Results for crystals with the zinc-blende structure: band gap, density and volume per atom

I've put the band gap, density and volume per atom of 7 crystals with the zinc-blende structure into the table below. The figures come from revPBE calculations run in the unnamed code. Unlike the other values, the mean atomic mass does not depend on the calculations, only on the formula.

| crystal | band gap (eV) | density (g/cm³) | volume per atom (Å³) | mean atomic mass (u) |
|---|---|---|---|---|
| AlN | 3.33 | 3.148 | 10.8 | 20.5 |
| GaP | 1.52 | 3.933 | 21.3 | 50.3 |
| BeTe | 2.15 | 4.887 | 23.2 | 68.3 |
| GaAs | 0.10 | 4.956 | 24.2 | 72.3 |
| InSb | 0.00 | 5.233 | 37.5 | 118.3 |
| CdTe | 0.60 | 5.320 | 37.5 | 120.0 |
| HgTe | 0.00 | 7.144 | 38.1 | 164.1 |

If you compare two crystals, the one with the larger volume per atom usually has the smaller band gap. The trend breaks down for BeTe and GaP. Although BeTe has the larger volume per atom of the two (23.2 Å³ and 21.3 Å³), its band gap is larger than that of GaP (2.15 eV and 1.52 eV).